Volume per atom and density across crystals with the cubic perovskite structure that contain selenium, computed values

The values in the table are computed ones: the volume per atom and density of 11 crystals with the cubic perovskite structure that contain selenium, from PBE runs in the unnamed code. The mean atomic mass is included for reference and is simply worked out from the formula of each crystal.

```json
[
  {"crystal": "PtTeSe3", "volume per atom (Å³)": 24.6, "mean atomic mass (u)": 112, "density (g/cm³)": 7.57},
  {"crystal": "GaTlSe3", "volume per atom (Å³)": 26.6, "mean atomic mass (u)": 102, "density (g/cm³)": 6.39},
  {"crystal": "YTaSe3", "volume per atom (Å³)": 25.1, "mean atomic mass (u)": 101, "density (g/cm³)": 6.70},
  {"crystal": "GaPtSe3", "volume per atom (Å³)": 25.4, "mean atomic mass (u)": 100, "density (g/cm³)": 6.55},
  {"crystal": "CsRuSe3", "volume per atom (Å³)": 26.6, "mean atomic mass (u)": 94, "density (g/cm³)": 5.87},
  {"crystal": "MgReSe3", "volume per atom (Å³)": 24.3, "mean atomic mass (u)": 89, "density (g/cm³)": 6.12},
  {"crystal": "YNbSe3", "volume per atom (Å³)": 30.5, "mean atomic mass (u)": 84, "density (g/cm³)": 4.55},
  {"crystal": "BaCaSe3", "volume per atom (Å³)": 40.0, "mean atomic mass (u)": 83, "density (g/cm³)": 3.44},
  {"crystal": "ZnRhSe3", "volume per atom (Å³)": 23.5, "mean atomic mass (u)": 81, "density (g/cm³)": 5.72},
  {"crystal": "ScSnSe3", "volume per atom (Å³)": 27.5, "mean atomic mass (u)": 80, "density (g/cm³)": 4.84},
  {"crystal": "CaTiSe3", "volume per atom (Å³)": 24.9, "mean atomic mass (u)": 65, "density (g/cm³)": 4.34}
]
```

PtTeSe3 has the highest density in the table, at 7.57 g/cm³, and BaCaSe3 has the lowest density, at 3.44 g/cm³. There is a tendency in the table: a higher mean atomic mass mostly comes with a higher density. An example that breaks the trend is YNbSe3, which has a higher mean atomic mass than ZnRhSe3 (84 u and 81 u) but a density that is lower (4.55 g/cm³ and 5.72 g/cm³). The atoms of YNbSe3 occupy 30.5 Å³ each on average, against 23.5 Å³ for ZnRhSe3. That extra room is enough to make YNbSe3 less dense, despite its heavier atoms.